For 14 crystals with the cubic perovskite structure, the table gives the density, Young's modulus, elastic constant C11 and elastic constant C12. These are calculated values, obtained with PBEsol in ABINIT 10.8.3.

```
crystal  density (g/cm³)  Young's modulus (GPa)  C11 (GPa)  C12 (GPa)
SrZrO3             5.352                  238.3     343.54         75
SrHfO3             7.607                  261.3     369.34         77
RbSnF3             4.244                   41.2      89.52         23
BaLiF3             5.370                  119.0     138.32         48
ZrGeO3             5.152                  183.2     339.70         86
CaLiH3             1.816                  123.9     137.54          7
RbPbI3             4.615                   18.5      42.51          4
SrTiO3             5.183                  293.4     351.73        104
PbZrO3             8.104                  210.4     323.78         93
KSnF3              3.544                   37.0      90.08         21
YAlO3              5.494                  364.9     406.41        120
BaLiH3             3.972                   95.4      94.58         15
CsSrF3             4.328                   57.2      97.86         18
ZrSnO3             6.090                  200.7     325.11         92
```

- In this table, PbZrO3 has the highest density, at 8.104 g/cm³, and CaLiH3 the lowest, at 1.816 g/cm³.
- Crystals with a higher elastic constant C12 mostly have a higher density as well, though the trend is not strict.
- The trend does not hold for SrTiO3 and SrHfO3. With 104 GPa against 77 GPa, SrTiO3 has the higher elastic constant C12, and still its density, at 5.183 g/cm³, is lower than that of SrHfO3, at 7.607 g/cm³.
- Comparing KSnF3 with RbPbI3 gives a further exception. The elastic constant C12 is higher for KSnF3 (21 GPa against 4 GPa), but the density of KSnF3 is lower (3.544 g/cm³ against 4.615 g/cm³).
- Along SrTiO3 5.183 g/cm³, SrZrO3 5.352 g/cm³, SrHfO3 7.607 g/cm³, where one element moves down its group and the rest stays the same, the density goes up at every step.